Calculated density of states near the Fermi level and work function of films with (100) faces

The table lists the density of states near the Fermi level and work function of 11 films with (100) faces. All values were calculated with r2SCAN in GPAW 26.7.0. The crystal structures had been relaxed with PBE before these calculations.

| crystal | crystal structure | film | DOS within 0.2 eV of the Fermi level (states/eV per atom) | work function (eV) |
|---|---|---|---|---|
| YB4(100) | P4/mbm | 14.2 Å | 0.21 | 3.71 |
| Cu6Pt(100) | C2/m | 8.6 Å | 0.34 | 4.58 |
| Li3In(100) | I4/mmm | 8.4 Å | 0.40 | 3.43 |
| Hf3NbN4(100) | C2/m | 15.5 Å | 0.40 | 4.19 |
| Y2AlGe2Sn(100) | – | 10 Å, Y at the surface | 0.41 | 3.07 |
| HfWO4(100) | Cmmm | 10.2 Å | 0.43 | 4.73 |
| TiSi(100) | Pnma | 16.3 Å | 0.46 | 2.91 |
| GaSn(100) | – | 11 Å, Sn at the surface | 0.47 | 4.17 |
| LaAl3Cu(100) | I4mm | 8.6 Å | 0.56 | 3.95 |
| PdPtSi2(100) | Pmn2_1 | 3.5 Å | 0.62 | 5.02 |
| W2Mo3(100) | C2/m | 19.4 Å | 0.62 | 4.10 |

The work function ranges from 2.91 eV for TiSi(100) to 5.02 eV for PdPtSi2(100). No clear tendency links the density of states near the Fermi level to the work function here.